### Table of maximum gap near the Fermi level and maximum atomic spin moment for point defects in crystals that contain aluminium

Here we look at 10 point defects in crystals that contain aluminium. Their maximum gap near the Fermi level and maximum atomic spin moment were calculated in SIESTA 5.4.2 with revPBE, and the table below shows the results. The crystal structures used here had been relaxed beforehand with PBEsol.

\begin{tabular}{lrrrr}
\hline
crystal & crystal structure & defect & max. gap near the Fermi level (eV) & max. spin moment of an atom (μB) \\
\hline
Al2GaInO6 & R3 & In vacancy, cell of 39 atoms & 3.1 & 0.5 \\
Na2AlCoO4 & C2/m & Co vacancy, cell of 31 atoms & 0.7 & 0.8 \\
SrAl4O7 & C2/c & Al vacancy (site 2 of 2), cell of 23 atoms & 3.7 & 0.8 \\
Al5GaN6 & P31m & 5.56\% C & 3.5 & 0.5 \\
YAl3O6 & R3 & Y vacancy, cell of 39 atoms & 4.8 & 0.5 \\
V2AlAuO7 & C2 & Zr-doped, cell of 33 atoms & 1.0 & 0.4 \\
GaAl3N4 & P3m1 & Fe-doped, cell of 32 atoms & 0.8 & 3.9 \\
ScAl3O6 & Cm & Al vacancy (site 2 of 3), cell of 29 atoms & 4.0 & 0.6 \\
AlGaCu2O4 & P-3m1 & Cd-doped, cell of 32 atoms & 1.4 & 0.1 \\
Ba2TaAlO6 & P4/mmm & Al vacancy, cell of 39 atoms & 1.1 & 0.3 \\
\hline
\end{tabular}

Of all the crystals here, the Y vacancy in YAl3O6 has the largest maximum gap near the Fermi level (4.8 eV), while the Co vacancy in Na2AlCoO4 has the smallest (0.7 eV). If you compare the maximum gap near the Fermi level with the maximum atomic spin moment, you will not find a consistent pattern in this table.